This table records the calculated Poisson's ratio and bulk modulus for 9 crystals that contain gold. All calculations were done with PBEsol in the unnamed plane-wave code.

```
crystal	structure	Poisson's ratio	bulk modulus (GPa)
CoAu3	Cu3Au type	0.467	162.4
AlAu	R-3m	0.413	116.8
Al2CoAu	Heusler	0.410	165.1
Au2Pb	I4_1/amd	0.396	106.4
YAuO2	R-3m	0.394	126.0
TmInAu2	Heusler	0.388	91.8
InCu2Au	P4/mmm	0.381	138.2
MgAu2P	Cmcm	0.363	77.3
Rb2Au2IBr5	P1	0.349	14.8
```

Crystals with a higher Poisson's ratio mostly had a higher bulk modulus as well. Comparing Au2Pb with InCu2Au went against the tendency: the Poisson's ratio of Au2Pb was higher (0.396 against 0.381), yet its bulk modulus was lower (106.4 GPa against 138.2 GPa). In this set, the Poisson's ratio was highest for CoAu3, with 0.467, and lowest for Rb2Au2IBr5, with 0.349.